The table lists maximum shift of a host atom, outward shift of the neighbours and defect formation energy for 13 point defects in crystals that contain indium. All values were calculated with PET-OMat-S+D3(BJ) in UPET 0.3.1.

```
crystal      crystal structure                                                                               defect  max. shift of a host atom (Å)  mean outward shift of neighbours (Å)  defect formation energy (eV)
Ga3InSe3S                 P3m1                                    In-on-Se antisite (site 3 of 3), cell of 32 atoms                          0.056                                   0.0                          2.75
YSc2InN4                   R3m                                     Y-on-Sc antisite (site 1 of 2), cell of 32 atoms                          0.072                                   0.1                          0.47
AlIn5As5P                   Cm                                     P-on-As antisite (site 2 of 5), cell of 24 atoms                          0.076                                  -0.1                         -0.06
LiInO2                  P4/nmm         Li-on-In antisite, +1.5% biaxial strain in the (001) plane, cell of 32 atoms                          0.117                                   0.0                          2.39
AlGaIn2O6                P-6m2                                                  In-on-Ga antisite, cell of 40 atoms                          0.126                                   0.1                          1.32
AlGaInN3                  P3m1        In-on-Ga antisite, −1.5% biaxial strain in the (0001) plane, cell of 24 atoms                          0.158                                   0.1                          1.46
Al3Ga2InN6                  Cm                                           Al vacancy (site 3 of 3), cell of 35 atoms                          0.257                                   0.2                          9.52
LiInTe2                  I-42d                                                         Li vacancy, cell of 31 atoms                          0.261                                  -0.2                          2.26
Al3InN4                  P-43m                                                          N vacancy, cell of 31 atoms                          0.335                                   0.0                          3.24
Ga6In2Se5S3               P3m1                                     In-on-S antisite (site 2 of 3), cell of 48 atoms                          0.359                                   0.3                          2.92
Ga7InSe8                  P3m1                                           Se vacancy (site 1 of 8), cell of 47 atoms                          0.364                                  -0.4                          2.85
Al2In2AsP3                  Cm  In vacancy (site 2 of 2), +0.5% biaxial strain in the (001) plane, cell of 47 atoms                          0.562                                  -0.4                          4.05
LiInSe2                 Pna2_1                                                         In vacancy, cell of 31 atoms                          0.995                                  -0.5                          4.11
```

The largest maximum shift of a host atom is that of the In vacancy in LiInSe2, at 0.995 Å. The smallest maximum shift of a host atom is that of the In-on-Se antisite in Ga3InSe3S, at 0.056 Å. A higher defect formation energy mostly goes with a larger maximum shift of a host atom in this table. An example that breaks the trend is the In-on-Se antisite in Ga3InSe3S, whose defect formation energy of 2.75 eV is higher than the 1.32 eV of the In-on-Ga antisite in AlGaIn2O6, but whose maximum shift of a host atom of 0.056 Å is smaller than the 0.126 Å of the In-on-Ga antisite in AlGaIn2O6. Compare the In vacancy in Al2In2AsP3 with the In vacancy in LiInSe2. Defect formation energy: 4.05 eV and 4.11 eV, nearly the same. Maximum shift of a host atom: 0.562 Å and 0.995 Å, clearly different. The defects are neutral. Their energies are for atoms exchanged with the pure elements.